**Effective electron mass, band gap and effective hole mass for a set of crystals that contain zinc**

For 6 crystals that contain zinc I computed the effective electron mass, band gap and effective hole mass with WC in FLEUR, and the results are collected in the table below. Before these calculations, all structures had been relaxed with r2SCAN. The mean atomic mass given in the table is derived from the formula alone.

```
crystal	structure	electron mass (mₑ)	band gap (eV)	hole mass (mₑ)	mean atomic mass (u)
MgZnO2	P-3m1	0.30	1.9	1.233	30.4
CaZnO2	P-4m2	0.26	1.1	3.397	34.4
Zn3BeS4	P-43m	0.22	2.7	0.447	41.7
ZnS	wurtzite	0.17	2.1	0.419	48.7
ZnAlSbTe	R3m	0.09	1.0	0.177	85.4
MgZnCd2Te4	Pm	0.09	0.9	0.237	103.1
```

As a rough rule in this table, the effective hole mass is larger for crystals whose effective electron mass is larger, although not every pair follows it. One pair that goes against the trend is MgZnO2 and CaZnO2. The effective electron mass is 0.30 mₑ for MgZnO2 and 0.26 mₑ for CaZnO2, while the effective hole mass is 1.233 mₑ and 3.397 mₑ, so the effective hole mass of MgZnO2 is smaller despite its larger effective electron mass. The effective hole mass is largest for CaZnO2, at 3.397 mₑ, and smallest for ZnAlSbTe, at 0.177 mₑ. The band gaps from WC are generally smaller than what is measured.